# Outward shift of the neighbours, defect formation energy and maximum gap near the Fermi level of point defects in crystals that contain zinc

This table covers 16 point defects in crystals that contain zinc. For each crystal it gives the outward shift of the neighbours, defect formation energy and maximum gap near the Fermi level. The values come from calculations with PBEsol, run in the unnamed code.

```json
[
  {"crystal": "Zn3CdAs8", "crystal structure": "C222", "defect": "Zn vacancy (site 2 of 2), cell of 23 atoms", "mean outward shift of neighbours (Å)": 0.01, "defect formation energy (eV)": 1.9, "max. gap near the Fermi level (eV)": 0.38},
  {"crystal": "Zn5Te2Se2S", "crystal structure": "R3m", "defect": "Se-on-Te antisite (site 1 of 2), cell of 30 atoms", "mean outward shift of neighbours (Å)": -0.13, "defect formation energy (eV)": -0.7, "max. gap near the Fermi level (eV)": 0.42},
  {"crystal": "MgZnHgTe3", "crystal structure": "P3m1", "defect": "Mg-on-Zn antisite, cell of 24 atoms", "mean outward shift of neighbours (Å)": 0.11, "defect formation energy (eV)": -0.9, "max. gap near the Fermi level (eV)": 0.47},
  {"crystal": "Zn2CdHgS4", "crystal structure": "Cm", "defect": "Hg-on-Cd antisite, +1% biaxial strain in the (10-10) plane, cell of 32 atoms", "mean outward shift of neighbours (Å)": 0.02, "defect formation energy (eV)": 0.9, "max. gap near the Fermi level (eV)": 0.57},
  {"crystal": "Zn2Cd5Se6S", "crystal structure": "R3m", "defect": "Cd-on-Zn antisite (site 2 of 2), cell of 42 atoms", "mean outward shift of neighbours (Å)": 0.15, "defect formation energy (eV)": 0.1, "max. gap near the Fermi level (eV)": 0.58},
  {"crystal": "Zn3Cd2Te2S3", "crystal structure": "R3m", "defect": "Te vacancy (site 2 of 2), cell of 29 atoms", "mean outward shift of neighbours (Å)": -0.24, "defect formation energy (eV)": 2.9, "max. gap near the Fermi level (eV)": 0.72},
  {"crystal": "ZnIn2Se4", "crystal structure": "I-4", "defect": "In vacancy (site 2 of 2), −1% biaxial strain in the (001) plane, cell of 34 atoms", "mean outward shift of neighbours (Å)": -0.69, "defect formation energy (eV)": 3.3, "max. gap near the Fermi level (eV)": 0.74},
  {"crystal": "ZnCd3Te2S2", "crystal structure": "Cmm2", "defect": "Cd-on-Te antisite, cell of 32 atoms", "mean outward shift of neighbours (Å)": -0.15, "defect formation energy (eV)": 1.9, "max. gap near the Fermi level (eV)": 0.88},
  {"crystal": "Zn2BeTeSe2", "crystal structure": "P3m1", "defect": "Zn-on-Te antisite, cell of 24 atoms", "mean outward shift of neighbours (Å)": 0.05, "defect formation energy (eV)": 4.1, "max. gap near the Fermi level (eV)": 1.12},
  {"crystal": "Zn2SeS", "crystal structure": "P3m1", "defect": "S-on-Se antisite (site 1 of 2), cell of 32 atoms", "mean outward shift of neighbours (Å)": -0.08, "defect formation energy (eV)": -0.3, "max. gap near the Fermi level (eV)": 1.47},
  {"crystal": "ZnTe", "crystal structure": "zinc blende", "defect": "Te vacancy, cell of 31 atoms", "mean outward shift of neighbours (Å)": -0.12, "defect formation energy (eV)": 3.2, "max. gap near the Fermi level (eV)": 1.52},
  {"crystal": "MgZnCd2S4", "crystal structure": "Pm", "defect": "S vacancy (next to 1 Cd, 1 Mg and 2 Zn), −1.2% biaxial strain in the (001) plane, cell of 31 atoms", "mean outward shift of neighbours (Å)": -0.18, "defect formation energy (eV)": 3.3, "max. gap near the Fermi level (eV)": 1.84},
  {"crystal": "MgZnO2", "crystal structure": "Cm", "defect": "Zn vacancy (site 1 of 4), cell of 31 atoms", "mean outward shift of neighbours (Å)": 0.20, "defect formation energy (eV)": 6.0, "max. gap near the Fermi level (eV)": 1.97},
  {"crystal": "ZnGeO3", "crystal structure": "R-3", "defect": "Ge vacancy, cell of 39 atoms", "mean outward shift of neighbours (Å)": 0.21, "defect formation energy (eV)": 10.4, "max. gap near the Fermi level (eV)": 2.00},
  {"crystal": "ZnGa2S4", "crystal structure": "I-4", "defect": "Ga vacancy (site 2 of 2), cell of 34 atoms", "mean outward shift of neighbours (Å)": -0.07, "defect formation energy (eV)": 5.5, "max. gap near the Fermi level (eV)": 2.05},
  {"crystal": "MgZnSiO4", "crystal structure": "Imma", "defect": "O vacancy (next to 1 Mg, 2 Si and 1 Zn), cell of 27 atoms", "mean outward shift of neighbours (Å)": -0.12, "defect formation energy (eV)": 5.7, "max. gap near the Fermi level (eV)": 2.09}
]
```

The maximum gap near the Fermi level ranges from 0.38 eV for the Zn vacancy in Zn3CdAs8 to 2.09 eV for the O vacancy in MgZnSiO4. The table shows a tendency. The maximum gap near the Fermi level mostly grows with the defect formation energy.

The Te vacancy in Zn3Cd2Te2S3 and the S-on-Se antisite in Zn2SeS form an exception. The Te vacancy in Zn3Cd2Te2S3 has the higher defect formation energy of the two, with 2.9 eV against −0.3 eV. Its maximum gap near the Fermi level, however, is smaller, with 0.72 eV against 1.47 eV. The 3 crystals that contain oxygen have a mean maximum gap near the Fermi level of 2.02 eV. The remaining crystals have a mean of 0.98 eV.

We consider neutral defects only. Each energy assumes that atoms are exchanged with the pure elements.